For this report I calculated the minimum direct gap, mean nearest-neighbour distance and density of 10 crystals of space group P6_3mc with PBE+D3, using SIESTA 5.4.2, and the results are collected in the table. Unlike the other columns, the mean atomic mass comes from the formula and not from the calculations.

\begin{tabular}{lrrrr}
\hline
crystal & minimum direct gap (eV) & mean atomic mass (u) & mean nearest-neighbour distance (Å) & density (g/cm³) \\
\hline
Cd2HgS3 & 0.7 & 86.9 & 2.527 & 5.794 \\
GaS & 1.6 & 50.9 & 2.366 & 3.798 \\
MgS & 3.5 & 28.2 & 2.461 & 2.034 \\
GaTe & 0.4 & 98.7 & 2.585 & 5.171 \\
GaSe & 0.7 & 74.3 & 2.485 & 4.787 \\
Ga2SeS & 1.0 & 62.6 & 2.433 & 4.356 \\
LiZnSb & 0.3 & 64.7 & 2.754 & 5.263 \\
Zn2HgS3 & 0.9 & 71.3 & 2.353 & 5.605 \\
Mg2HgS3 & 1.4 & 57.6 & 2.468 & 4.048 \\
ZnS & 2.4 & 48.7 & 2.345 & 4.071 \\
\hline
\end{tabular}

Of all the crystals in the table, LiZnSb has the largest mean nearest-neighbour distance (2.754 Å) and ZnS the smallest (2.345 Å). There is a rough trend in the table. The crystals with a larger minimum direct gap usually have a smaller mean nearest-neighbour distance. I noticed at least one case that does not fit. With 3.5 eV, the minimum direct gap of MgS is larger than the 0.9 eV of Zn2HgS3, but the mean nearest-neighbour distance of MgS is larger, at 2.461 Å against 2.353 Å. The crystals GaS 2.366 Å, GaSe 2.485 Å, GaTe 2.585 Å differ only in one element, which moves down a group. Along this series the mean nearest-neighbour distance increases every time.